Poisson's ratio and effective electron mass of crystals of space group R-3m

The table lists the Poisson's ratio and effective electron mass of 9 crystals of space group R-3m. All values were calculated with PBEsol in the unnamed code.

| crystal | Poisson's ratio | electron mass (mₑ) |
|---|---|---|
| ScAgO2 | 0.3663 | 0.59 |
| Cs3K2AgSb2 | 0.2742 | 0.19 |
| Mg3ZnC4N8 | 0.3818 | 0.64 |
| NaAsSe2 | 0.2453 | 0.14 |
| Pb8Te4SeS3 | 0.2620 | 0.12 |
| Sr3V2O8 | 0.3218 | 1.99 |
| HfGe5N8 | 0.2378 | 0.17 |
| Cs2Ge2O3 | 0.2040 | 0.26 |
| KBiO2 | 0.2725 | 0.34 |

At 0.3818, the Poisson's ratio of Mg3ZnC4N8 is the highest in the set. The Poisson's ratio of Cs2Ge2O3 is the lowest, at 0.2040. Crystals with a higher Poisson's ratio mostly have a larger effective electron mass as well. For Pb8Te4SeS3 and Cs2Ge2O3 the order is not as expected. Pb8Te4SeS3 has a higher Poisson's ratio (0.2620 against 0.2040) and a smaller effective electron mass (0.12 mₑ against 0.26 mₑ).